This table contains calculated volume per atom and density for 12 crystals with the rock-salt structure. Method: PET-OMAD-S. Code: UPET.

| crystal | volume per atom (Å³) | density (g/cm³) |
|---|---|---|
| HgSe | 22.74 | 10.21 |
| PdTe | 21.00 | 9.25 |
| YTe | 27.95 | 6.43 |
| LaSb | 34.14 | 6.34 |
| InSi | 21.47 | 5.53 |
| GaSi | 17.26 | 4.71 |
| LiI | 25.65 | 4.33 |
| CsI | 55.55 | 3.88 |
| NaI | 32.91 | 3.78 |
| RbI | 48.52 | 3.63 |
| KI | 42.99 | 3.21 |
| LiCl | 16.23 | 2.17 |

The volume per atom is largest for CsI and smallest for LiCl, at 55.55 Å³ and 16.23 Å³ respectively. Sorting by density does not bring the values of volume per atom into any recognizable order. The density of a crystal is the mean atomic mass over the volume per atom. For mass in u and volume in Å³, the factor 1.6605 converts the quotient to g/cm³. Averaged over the 5 crystals that contain iodine, the volume per atom is 41.12 Å³. The average over the others is 22.97 Å³. Values of volume per atom along a group: LiI 25.65 Å³, NaI 32.91 Å³, KI 42.99 Å³, RbI 48.52 Å³, CsI 55.55 Å³. Each step down the group increases the volume per atom.